For 8 crystals that contain tellurium, the table gives the band gaps as calculated with mTASK. The calculations were run in VASP. Before these calculations, the structures had been relaxed with a different method, r2SCAN. The mean atomic mass is taken from the formula of each crystal and does not come from the calculations.

| crystal | structure | band gap (eV) | mean atomic mass (u) |
|---|---|---|---|
| CdTe | NiAs type | 0.0 | 120.0 |
| In2CuAgTe4 | I-4 | 0.8 | 113.9 |
| Mg3Hg2Te5 | I-4m2 | 1.5 | 111.2 |
| In2TeS | Pmn2_1 | 2.0 | 97.3 |
| Zn3TeSeS | Imm2 | 2.7 | 72.5 |
| MgZnTe2 | P-4m2 | 3.1 | 86.2 |
| MgCdTe2 | Pmc2_1 | 3.2 | 98.0 |
| CaTe | NiAs type | 3.3 | 83.8 |

At 3.3 eV, the band gap of CaTe is the largest in this set, while CdTe has the smallest band gap, 0.0 eV. In this table, a higher mean atomic mass mostly goes along with a smaller band gap. Zn3TeSeS and MgCdTe2 are one counterexample. The mean atomic mass of MgCdTe2 (98.0 u) is higher than that of Zn3TeSeS (72.5 u), but the band gap of MgCdTe2 (3.2 eV) is larger than that of Zn3TeSeS (2.7 eV).